### Calculated band gap and effective electron mass for crystals that contain titanium

VASP 6.6.1 was used with AM05 to calculate band gap and effective electron mass. The calculations cover 10 crystals that contain titanium. The table below gives the results. Before these calculations, the structures had been relaxed with PBE. The mean atomic mass is not a calculated result. It follows directly from the chemical formula.

| crystal | structure | band gap (eV) | electron mass (mₑ) | mean atomic mass (u) |
|---|---|---|---|---|
| TiSiO4 | Cmmm | 1.03 | 0.8 | 23.32 |
| Ti5SiN8 | I-4 | 1.09 | 1.3 | 27.11 |
| Ti3N2O3 | Cmc2_1 | 1.73 | 1.3 | 27.45 |
| NaLaTi2O6 | Amm2 | 2.08 | 0.9 | 35.36 |
| BaCaTi2O6 | Imm2 | 2.42 | 0.9 | 36.91 |
| Ba3Ti2SnO9 | P4/mmm | 1.69 | 0.6 | 51.36 |
| ZrTi2Pb3O9 | P4/mmm | 1.58 | 0.7 | 63.50 |
| Ti2SnPb3O9 | P4/mmm | 1.74 | 0.7 | 65.34 |
| HfTi2Pb3O9 | P4/mmm | 1.59 | 0.7 | 69.32 |
| Hf3TiS8 | P-4m2 | 0.31 | 0.2 | 69.98 |

Sorting by effective electron mass gives a rough picture of the mean atomic mass. Crystals with a larger effective electron mass mostly have a lower mean atomic mass. The tendency does not hold for every pair. For Ti3N2O3, the effective electron mass is larger than for TiSiO4 (1.3 mₑ and 0.8 mₑ), but the mean atomic mass is higher (27.45 u and 23.32 u). A further exception concerns Ti2SnPb3O9 and Ba3Ti2SnO9. Of the two, Ti2SnPb3O9 has the larger effective electron mass: 0.7 mₑ compared with 0.6 mₑ. Yet the mean atomic mass of Ti2SnPb3O9 is higher than that of Ba3Ti2SnO9: 65.34 u compared with 51.36 u.